**Crystals of three elements: band gaps**

The numbers in this table are calculated, not measured: band gaps for 12 crystals of three elements, from PBEsol+D3(BJ) runs in VASP. All geometries had been relaxed with PBE+D3(BJ) before this step. Mean atomic mass is worked out from the formula, not computed in the runs.

| crystal | structure | band gap (eV) | mean atomic mass (u) |
|---|---|---|---|
| Al4Se3S3 | P2/m | 0.516 | 44.10 |
| As4Se3S3 | Cm | 0.715 | 63.28 |
| Ga3Se2S | Cm | 0.884 | 66.53 |
| GeAsSe | Pnna | 1.213 | 75.51 |
| In4Se3S3 | P2/m | 0.000 | 79.24 |
| Ga4TeSe3 | P3m1 | 0.342 | 80.43 |
| Sn4Se5S3 | Cm | 0.561 | 80.49 |
| In2SeS | P-6m2 | 0.439 | 85.17 |
| GaInSe2 | R3m | 0.253 | 85.62 |
| InBiSe3 | R3m | 0.603 | 112.14 |
| Bi2I5Br | Cm | 2.092 | 141.55 |
| BiSbTe3 | C2/m | 0.000 | 142.71 |

A close match in mean atomic mass doesn't mean a close band gap. Compare Bi2I5Br (141.55 u, 2.092 eV) with BiSbTe3 (142.71 u, 0.000 eV). In this table, mean atomic mass and band gap don't show any clear relation.

Usually the band gaps from PBEsol+D3(BJ) fall below the measured ones.